The following values of minimum direct gaps were calculated for 6 crystals that contain tin with HSE12s, using VASP. The calculations used structures previously relaxed with HSE06. The column of mean atomic mass follows from composition alone.

```
crystal     structure  mean atomic mass (u)  minimum direct gap (eV)
SnS              Cmcm                    75                     1.19
Zn4SiSn3P8         C2                    56                     2.03
SnO2             Pa-3                    50                     3.17
SnO2           rutile                    50                     3.35
SnO2         fluorite                    50                     3.67
SnO2            Fd-3m                    50                     4.06
```

SnO2 (Fd-3m) shows the largest minimum direct gap, 4.06 eV, while SnS shows the smallest minimum direct gap, 1.19 eV. Crystals with a higher mean atomic mass tend to have a smaller minimum direct gap.